I calculated the minimum direct gaps of 16 crystals that contain selenium with PBE. The program used was VASP 6.6.1. The results are collected in the table. The crystal structures had been relaxed with LDA before these calculations. The mean atomic mass follows from the formula alone. No calculation was needed for it.

| crystal | structure | minimum direct gap (eV) | mean atomic mass (u) |
|---|---|---|---|
| MgZn3Sn2Se6 | P31m | 0.723 | 77.6 |
| Cs2YAsSe | P-6m2 | 0.216 | 101.7 |
| Zr3HfSe8 | P-4m2 | 0.320 | 90.3 |
| SiSe2 | I-42d | 2.217 | 62.0 |
| Pb3TeSeS | P3m1 | 0.340 | 143.4 |
| Mg3Pb5Te6Se2 | Cm | 0.738 | 127.0 |
| MgSnSeS | R3m | 0.631 | 63.5 |
| PdPtSe2S2 | P2_1/c | 0.638 | 87.3 |
| Mg3Zn5Te6Se2 | R3m | 0.930 | 82.7 |
| NaAlSeS | R3m | 2.533 | 40.3 |
| Pb2TeSe | R-3m | 0.399 | 155.2 |
| MgZn3Cd2Se6 | P31m | 1.251 | 76.6 |
| K2Se3 | Cmc2_1 | 0.797 | 63.0 |
| Mg3Cd5Te6Se2 | R3m | 0.734 | 97.4 |
| Li2Bi2Se3S | Imm2 | 0.681 | 87.6 |
| Pb2SeS | C2/m | 0.170 | 131.4 |

Crystals with a higher mean atomic mass tend to have a smaller minimum direct gap. This is a general trend and not a strict rule. The trend does not hold for Mg3Pb5Te6Se2 and MgSnSeS. Mg3Pb5Te6Se2 has a mean atomic mass of 127.0 u, while MgSnSeS has 63.5 u. However, Mg3Pb5Te6Se2 has a minimum direct gap of 0.738 eV, which is larger than the 0.631 eV of MgSnSeS. The mean atomic mass of SiSe2 (62.0 u) is almost equal to that of K2Se3 (63.0 u). Yet the minimum direct gap differs clearly, with 2.217 eV for SiSe2 and 0.797 eV for K2Se3.